This table collects PBEsol results for the mean nearest-neighbour distance and formation energy of 9 crystals that contain silver. I performed the calculations with VASP. The mean atomic mass in the table is not a result of the calculations but follows directly from each formula.

\begin{tabular}{lrrr}
\hline
crystal & mean atomic mass (u) & mean nearest-neighbour distance (Å) & formation energy (eV/atom) \\
\hline
LiAgF2 (I-42d) & 38.2 & 1.9747 & -1.8738 \\
Rb2InAgBr5Cl (I4mm) & 82.9 & 2.8622 & -1.2632 \\
LiAgS2 (Pnnm) & 44.7 & 2.4331 & -0.4242 \\
CdAg2SnS4 (I-42m) & 71.9 & 2.4605 & -0.3459 \\
LiAgPtH2 (C2/c) & 62.4 & 1.8069 & -0.2134 \\
Ti4Cu3Ag (Amm2) & 61.2 & 2.5943 & -0.1126 \\
AgAu (WC type) & 152.4 & 2.8560 & -0.0439 \\
Ga2Ag2Au (Aea2) & 110.4 & 2.5685 & -0.0139 \\
NiCuAg2Sn2 (Immm) & 95.9 & 2.6473 & -0.0092 \\
\hline
\end{tabular}

In terms of formation energy, NiCuAg2Sn2 (-0.0092 eV/atom) and LiAgF2 (-1.8738 eV/atom) mark the two ends of the set. Crystals with a higher mean atomic mass tend to have a higher formation energy as well. An exception: Rb2InAgBr5Cl has a higher mean atomic mass than Ti4Cu3Ag (82.9 u against 61.2 u), yet its formation energy of -1.2632 eV/atom is lower than the -0.1126 eV/atom of Ti4Cu3Ag.